Crystals with the Heusler structure that contain germanium: elastic constant C44, lattice parameter a and elastic constant C11

This table contains 13 crystals with the Heusler structure that contain germanium together with their elastic constant C44, lattice parameter a and elastic constant C11, each calculated with PET-OMat-S as implemented in UPET.

```
crystal  C44 (GPa)   a (Å)  C11 (GPa)
MnCo2Ge     128.68  5.7356     270.59
FeCo2Ge     101.31  5.7357     208.84
Co2NiGe     124.05  5.6642     188.14
AlNi2Ge      65.18  5.8074     173.82
ZnNi2Ge      65.32  5.8108     161.83
NiRuGe2      11.52  6.0372     142.09
Ni2AgGe       1.55  5.9683     142.08
LiNi2Ge      98.92  5.6662     137.22
Ni2RuGe      35.92  5.8414     136.86
AgPd2Ge       4.14  6.3458     121.85
Cu2AgGe      24.08  6.1635     104.14
Co2MoGe      52.91  5.8824      80.76
Ac2ZnGe      23.96  7.7898      67.90
```

MnCo2Ge has the highest elastic constant C11 of all entries, 270.59 GPa, while Ac2ZnGe has the lowest elastic constant C11, 67.90 GPa. Crystals with a larger lattice parameter a tend to have a lower elastic constant C11, although not without exception.

Compared with LiNi2Ge, AlNi2Ge has a larger lattice parameter a (5.8074 Å against 5.6662 Å) and nevertheless a higher elastic constant C11 (173.82 GPa against 137.22 GPa). A further exception is NiRuGe2: its lattice parameter a of 6.0372 Å is larger than that of Ni2RuGe (5.8414 Å), yet its elastic constant C11 of 142.09 GPa is higher than that of Ni2RuGe (136.86 GPa). The lattice parameter a is almost equal for MnCo2Ge and AlNi2Ge, at 5.7356 Å and 5.8074 Å. The elastic constant C11, in contrast, is 270.59 GPa for MnCo2Ge and 173.82 GPa for AlNi2Ge.